For each of 13 crystals of four elements, the following table gives the mean nearest-neighbour distance and density of states near the Fermi level as calculated with PBE in VASP.

| crystal | structure | mean nearest-neighbour distance (Å) | DOS within 0.2 eV of the Fermi level (states/eV per atom) |
|---|---|---|---|
| CoNiSi2P2 | R3m | 2.32 | 0.44 |
| BaHfInSn2 | Cmmm | 3.13 | 0.66 |
| LiNb2BiO6 | P4/mmm | 2.16 | 0.41 |
| InCuAgPt | Pmmm | 2.81 | 0.39 |
| CoPtSiGe | P2_1/m | 2.37 | 0.23 |
| CaPd2AsP | P4mm | 2.58 | 0.38 |
| Sr2HfNbO6 | I4/m | 2.17 | 0.26 |
| Mn6GeSnC2 | P4/mmm | 2.07 | 0.77 |
| YInSb2N4 | Pmm2 | 2.27 | 0.16 |
| GaIn2SbN4 | Cm | 2.07 | 0.10 |
| MgHgB4C4 | P2/m | 1.76 | 0.29 |
| Li2Mg3As2Te | P4/mmm | 2.80 | 0.26 |
| SrAg4TeC | R3m | 2.62 | 0.26 |

Across the table, the mean nearest-neighbour distance ranges from 1.76 Å for MgHgB4C4 to 3.13 Å for BaHfInSn2. Here the mean nearest-neighbour distance and the density of states near the Fermi level appear to be largely unrelated.